### Crystals that contain selenium: volume per atom and formation energy

The volume per atom and formation energy of 13 crystals that contain selenium were calculated with HSE06 in the unnamed plane-wave code and are tabulated below.

```
crystal     structure  volume per atom (Å³)  formation energy (eV/atom)
Li2TaNbSe6         R3                  22.1                      -0.870
YBi3Se2O4        Amm2                  18.2                      -1.494
Cu3AsSe4        P-43m                  21.6                      -0.215
MgCdSe2            Cm                  27.6                      -1.089
In2AgBiSe2      I-4m2                  31.5                      -0.329
LiNbSe3           R3c                  22.2                      -0.862
PtSe2            Pa-3                  19.4                      -0.185
Cd4HgTe4Se       Imm2                  34.1                      -0.548
ZnCu2PbSe4        I-4                  24.1                      -0.433
Pb2Se3S          R-3m                  28.8                      -0.004
SnSe2           Fd-3m                  27.1                      -0.381
Ga2Cu2SeS3         C2                  19.7                      -0.707
Sn2SeS3          R-3m                  24.5                      -0.415
```

The table shows no clear relation between formation energy and volume per atom. The formation energy ranges from -1.494 eV/atom for YBi3Se2O4 to -0.004 eV/atom for Pb2Se3S.

Calculations of this kind do not show whether all of these crystals can be made, and some exist only on paper.